Each row of the table is one of 13 crystals that contain indium. The columns give minimum optical phonon frequency and Poisson's ratio, calculated with PET-MAD-S 1.6 and the program UPET.

```
crystal     structure  min. optical phonon at Γ (cm⁻¹)  Poisson's ratio
In8CuAu          C222                               28           0.4127
GaIn2Sb2N        P3m1                               36           0.3308
In4As2PN          R3m                               35           0.3193
In7AsP6            Cm                               50           0.3020
AlIn2SbP2        Imm2                               55           0.2933
InCuSn2P4         I-4                               81           0.2927
AlInAs2           R3m                               58           0.2883
AlInAs2         P-4m2                               77           0.2862
GaIn2Te2Se       Immm                              −82           0.2847
Al2GaInSb4      P-4m2                               42           0.2801
AlGaInN3         I4mm                              102           0.2719
InBP2            P3m1                               97           0.2710
Y6AlInN8         C2/m                             −126           0.2544
```

Of all the crystals, In8CuAu has the highest Poisson's ratio, with 0.4127. At the other end stands Y6AlInN8, with 0.2544. Sorting by the Poisson's ratio does not put the minimum optical phonon frequency in any clear order. The two quantities appear unrelated here. Compare AlInAs2 (R3m) and GaIn2Te2Se. Their Poisson's ratios are nearly equal, 0.2883 and 0.2847. Their minimum optical phonon frequencies differ clearly, 58 cm⁻¹ against −82 cm⁻¹. Look at the signs of the phonon frequencies in the table. A negative value marks an imaginary frequency. Such a frequency tells us that this form of the structure is not stable. The calculations describe the crystals, but not whether they can be made. Some of these crystals have never existed outside of calculations.